Effective electron mass and band gap across crystals that contain sulfur

Below are 11 crystals that contain sulfur with their effective electron mass and band gap, calculated with r2SCAN using VASP. The mean atomic mass is not a calculated result. It follows from the formula.

| crystal | structure | electron mass (mₑ) | band gap (eV) | mean atomic mass (u) |
|---|---|---|---|---|
| MgCd4Te4S | Cm | 0.130 | 1.3 | 102 |
| Cd3PbS4 | R3m | 0.294 | 1.7 | 84 |
| Mg6Te4SeS | C222 | 0.252 | 2.7 | 64 |
| Zn5PbS6 | P3m1 | 0.925 | 0.7 | 61 |
| ZrHfSn2S8 | C222 | 0.600 | 1.2 | 64 |
| Ge4SnTe2S3 | R3m | 0.257 | 0.5 | 76 |
| ZnCd2SeS2 | Imm2 | 0.141 | 1.6 | 72 |
| Rb2LiVS4 | Fddd | 1.711 | 1.9 | 45 |
| ScGe3H3S6 | R3m | 0.695 | 1.5 | 35 |
| Rb2S3 | Cmc2_1 | 0.637 | 1.7 | 53 |
| Na2SrSiS4 | P-42_1m | 0.370 | 3.4 | 36 |

Ordering the crystals by rising mean atomic mass puts them roughly in order of falling effective electron mass. The tendency does not hold for Zn5PbS6 and Na2SrSiS4. With 61 u, Zn5PbS6 has a higher mean atomic mass than Na2SrSiS4 (36 u), while its effective electron mass, 0.925 mₑ, is larger than that of Na2SrSiS4 (0.370 mₑ). Here is a further case. Mg6Te4SeS has a mean atomic mass of 64 u and an effective electron mass of 0.252 mₑ. Cd3PbS4 has a higher mean atomic mass of 84 u, yet its effective electron mass is larger, at 0.294 mₑ. The 3 crystals that contain cadmium have a mean effective electron mass of 0.188 mₑ, the rest one of 0.681 mₑ. Of all entries, Rb2LiVS4 has the largest effective electron mass (1.711 mₑ) and MgCd4Te4S the smallest effective electron mass (0.130 mₑ). Keep in mind that some of these crystals have only been described on paper. The calculations do not tell us whether all of them can be made.